### Volume per atom, density and band gap of crystals that contain bromine

SIESTA 5.4.2 calculations with AM05 supplied the volume per atom, density and band gap of the 12 crystals that contain bromine tabulated below.

| crystal | structure | volume per atom (Å³) | density (g/cm³) | band gap (eV) |
|---|---|---|---|---|
| La2B4BrClO8 | P1 | 13.72 | 4.3 | 3.9 |
| NaTiBrN | R3m | 16.05 | 4.3 | 0.0 |
| Mg6As2PBr3 | R32 | 26.00 | 3.0 | 0.6 |
| Na2BrCl | Amm2 | 27.13 | 2.5 | 3.7 |
| Mg4IBr7 | Cm | 28.06 | 3.9 | 2.8 |
| CsLi3Br4 | Pm-3m | 32.22 | 3.0 | 3.3 |
| Cs2InAuBr6 | Fm-3m | 33.18 | 5.3 | 0.0 |
| Cs2PtBr6 | Fm-3m | 33.29 | 5.2 | 1.2 |
| RbCdBr3 | cubic perovskite | 33.87 | 4.3 | 0.5 |
| K2BrCl | R-3m | 34.37 | 2.3 | 4.6 |
| Cs2SnBr6 | Fm-3m | 35.42 | 4.5 | 1.2 |
| Sr4IBr7 | Cm | 39.50 | 3.6 | 4.3 |

Between La2B4BrClO8, at 13.72 Å³, and Sr4IBr7, at 39.50 Å³, lie all other volumes per atom of the table. Across these crystals, band gaps and volumes per atom vary without evident connection.